# Table of calculated shear modulus, Debye temperature, elastic constant C44 and elastic constant C12: crystals of three elements

The following table gives the shear modulus, Debye temperature, elastic constant C44 and elastic constant C12 of 8 crystals of three elements, as calculated in UPET with PET-OMAD-S.

| crystal | shear modulus (GPa) | elastic Debye temperature (K) | C44 (GPa) | C12 (GPa) |
|---|---|---|---|---|
| NbV5C3 (P31m) | 86 | 547.9 | 57.8 | 114 |
| AlNiCu (P3m1) | 61 | 432.4 | 56.2 | 103 |
| Li2HfF6 (P-31m) | 37 | 400.4 | 45.5 | 30 |
| Si7Ge3Sn4 (R3m) | 26 | 279.2 | 19.9 | 40 |
| LaGa3Pt (I4mm) | 30 | 224.2 | 31.4 | 68 |
| In5Sb3As2 (I-4m2) | 22 | 204.9 | 29.2 | 22 |
| YPd2Pb (Heusler) | 26 | 192.5 | 39.0 | 94 |
| InAu2Bi3 (P4/mmm) | 8 | 93.5 | 15.8 | 60 |

In most cases, a higher shear modulus goes together with a higher Debye temperature. Compare LaGa3Pt and Si7Ge3Sn4: the shear modulus is higher for LaGa3Pt (30 GPa as opposed to 26 GPa), yet the Debye temperature of LaGa3Pt is lower, at 224.2 K against 279.2 K. At the upper end of the Debye temperature values is NbV5C3, with 547.9 K. At the lower end is InAu2Bi3, with 93.5 K.